# Table of mean nearest-neighbour distance and density, crystals that contain hafnium

For 9 crystals that contain hafnium, the mean nearest-neighbour distance and density were calculated with SOGGA in VASP 6.6.1. The values are given below. The mean atomic mass is not a calculated result. It follows from the formula.

```
crystal	mean nearest-neighbour distance (Å)	mean atomic mass (u)	density (g/cm³)
HfSiO4 (I4_1md)	1.806	45.10	7.43
Hf2SiGeO8 (I-4m2)	1.757	48.81	7.33
HfO2 (rutile)	2.073	70.16	9.48
ScHfAl (P4/nmm)	2.917	83.48	6.52
ZrHf3C4 (Cmmm)	2.300	84.34	11.42
HfTa3C4 (Pmmm)	2.222	96.17	14.31
Hf3AlN2 (Immm)	2.232	98.41	11.36
Hf3Si2 (P4/mbm)	2.602	118.33	11.26
HfSe (NiAs type)	2.692	128.73	11.61
```

Where the mean atomic mass is higher, the density is mostly higher too. Against the tendency, the density of ScHfAl is lower than that of HfSiO4 (6.52 g/cm³ against 7.43 g/cm³), although ScHfAl has the higher mean atomic mass (83.48 u against 45.10 u). ScHfAl is less dense than HfSiO4 even though its atoms are heavier. The reason is the larger volume per atom of ScHfAl, 21.276 Å³, compared with 10.080 Å³ for HfSiO4. Density is mean atomic mass over volume per atom. Averaged over the 3 crystals that contain oxygen, the density is 8.08 g/cm³. Over the remaining crystals it is 11.08 g/cm³.